### Calculated density and mean nearest-neighbour distance of crystals that contain carbon

Using r2SCAN in VASP, we calculated the density and mean nearest-neighbour distance of 8 crystals that contain carbon, and the results are collected in the table below. Mean atomic masses come straight from the formulae rather than from the calculations.

```json
[
  {"crystal": "Nb6CN5", "structure": "P2/m", "density (g/cm³)": 8.16, "mean nearest-neighbour distance (Å)": 2.19, "mean atomic mass (u)": 53.3},
  {"crystal": "HfTa2C3", "structure": "I4/mmm", "density (g/cm³)": 13.85, "mean nearest-neighbour distance (Å)": 2.24, "mean atomic mass (u)": 96.1},
  {"crystal": "Si3C2", "structure": "C2/m", "density (g/cm³)": 2.96, "mean nearest-neighbour distance (Å)": 1.80, "mean atomic mass (u)": 21.7},
  {"crystal": "Si3Ge2C5", "structure": "R3m", "density (g/cm³)": 4.19, "mean nearest-neighbour distance (Å)": 1.80, "mean atomic mass (u)": 29.0},
  {"crystal": "Si4SnC3", "structure": "Pm", "density (g/cm³)": 4.10, "mean nearest-neighbour distance (Å)": 1.88, "mean atomic mass (u)": 33.4},
  {"crystal": "Nb5C2N3", "structure": "R-3m", "density (g/cm³)": 8.02, "mean nearest-neighbour distance (Å)": 2.20, "mean atomic mass (u)": 53.1},
  {"crystal": "VMoC", "structure": "P2/m", "density (g/cm³)": 7.53, "mean nearest-neighbour distance (Å)": 2.06, "mean atomic mass (u)": 53.0},
  {"crystal": "Ru4Si3C", "structure": "R3", "density (g/cm³)": 8.27, "mean nearest-neighbour distance (Å)": 2.20, "mean atomic mass (u)": 62.6}
]
```

A higher density tends to go with a higher mean atomic mass in this table. The trend is not without exceptions. The density of Si3Ge2C5 is higher than that of Si4SnC3, 4.19 g/cm³ compared with 4.10 g/cm³, but the mean atomic mass of Si3Ge2C5 is lower: 29.0 u against 33.4 u. If the table is split in two, the 4 crystals that contain silicon average 4.88 g/cm³ in density, while the remaining ones average 9.39 g/cm³. For density, HfTa2C3 sits at the upper end of the table with 13.85 g/cm³ and Si3C2 at the lower end with 2.96 g/cm³.